Calculated surface energy and mean nearest-neighbour distance of films with (10-10) faces that contain selenium

Here are the calculated surface energy and mean nearest-neighbour distance of 9 films with (10-10) faces that contain selenium. Method: PET-OMAD-S, run in UPET.

```
crystal	crystal structure	film	surface energy (J/m²)	mean nearest-neighbour distance (Å)
Zn3Se2S(10-10)	P6_3mc	10.3 Å	0.36	2.3409
ZnSe(10-10)	wurtzite	3.4 Å	0.30	2.3628
Zn3Cd3TeSe3S2(10-10)	P31m	12.6 Å	0.32	2.4126
MgZnSe2(10-10)	P6_3mc	7.2 Å	0.40	2.4267
Cd2SeS(10-10)	P6_3mc	7.3 Å	0.40	2.4868
HgSe(10-10)	wurtzite	7.5 Å	0.15	2.5802
Pb2SeS(10-10)	R-3m	3.7 Å	0.48	2.6967
Pb6SeS5(10-10)	P-3m1	7.4 Å	0.43	2.7244
SnPb2Te2Se(10-10)	P-3m1	3.8 Å	0.54	2.9018
```

SnPb2Te2Se(10-10) has the highest surface energy, at 0.54 J/m². HgSe(10-10) has the lowest surface energy, at 0.15 J/m². The mean nearest-neighbour distance and the surface energy mostly go together: a larger mean nearest-neighbour distance usually means a higher surface energy.

HgSe(10-10) is an exception. Its mean nearest-neighbour distance is larger than that of Zn3Se2S(10-10) (2.5802 Å against 2.3409 Å), but its surface energy is lower (0.15 J/m² against 0.36 J/m²). Crystals that contain lead (3 of them) average 0.48 J/m² in surface energy, the rest 0.32 J/m².